Calculated ionisation energy, electron affinity and band gap of films with (010) faces

This table summarises the ionisation energy, electron affinity and band gap of 8 films with (010) faces. Each value comes from an HSE06@PBE calculation run in GPAW 26.7.0. The geometries used here were obtained from an earlier relaxation with PBE.

| crystal | crystal structure | film | ionisation energy (eV) | electron affinity (eV) | band gap (eV) |
|---|---|---|---|---|---|
| Al2O3(010) | Pnnm | 14.6 Å | 8.813 | 3.872 | 4.94 |
| ZrO2(010) | – | 8 Å, Zr at the surface | 4.912 | 1.346 | 3.57 |
| GaInS3(010) | Cm | 7.6 Å | 6.993 | 4.372 | 2.62 |
| ZnCdHgTe3(010) | Imm2 | 9.2 Å | 5.552 | 3.832 | 1.72 |
| GaAlN2(010) | Cm | 7.9 Å | 6.591 | 3.266 | 3.32 |
| AlGa3InAs5(010) | Cm | 4.1 Å | 5.699 | 3.416 | 2.28 |
| TaNbO5(010) | P2_1/m | 5.8 Å | 7.437 | 3.135 | 4.30 |
| K2NaAlAs2(010) | Ibam | 22.7 Å | 2.398 | 1.057 | 1.34 |

In terms of band gap, the extremes are Al2O3(010) (4.94 eV) and K2NaAlAs2(010) (1.34 eV). Crystals with a higher ionisation energy generally have a larger band gap as well, although the trend is not without exceptions. Compare GaInS3(010) with ZrO2(010): the former has the higher ionisation energy, at 6.993 eV against 4.912 eV, but its band gap of 2.62 eV is smaller than the 3.57 eV of ZrO2(010).